For 11 crystals of space group P2/m that contain tungsten, the density of states near the Fermi level, volume per atom and density were computed with r2SCAN using VASP 6.6.1, and the results are collected in the following table. The mean atomic mass in the table is not a calculated result but follows from the chemical formula.

```
crystal,DOS within 0.2 eV of the Fermi level (states/eV per atom),volume per atom (Å³),mean atomic mass (u),density (g/cm³)
TiW7,0.44,15.9,167,17.4
TaW2Mo,0.35,16.2,161,16.5
TiTa2W3,0.89,16.6,160,16.0
TaNbW2,0.72,16.8,160,15.9
TaWMo2,0.38,16.2,139,14.2
WMo3,0.51,15.8,118,12.4
HfWMo2N4,0.42,10.4,76,12.2
VWCN,0.28,9.5,65,11.4
TiWCN,0.50,10.0,64,10.7
ZrWMo2N4,0.45,10.6,65,10.3
WSnTe4,0.49,30.7,135,7.3
```

- The volumes per atom range from 9.5 Å³ for VWCN to 30.7 Å³ for WSnTe4.
- When the crystals are compared in pairs, the one with the higher mean atomic mass usually also has the larger volume per atom.
- A counterexample is TiW7, whose mean atomic mass (167 u) is higher than that of WSnTe4 (135 u) but whose volume per atom (15.9 Å³) is smaller than the value for WSnTe4 (30.7 Å³).
- For the subset of 4 crystals that contain nitrogen, the average volume per atom amounts to 10.1 Å³, whereas the other crystals average 18.3 Å³.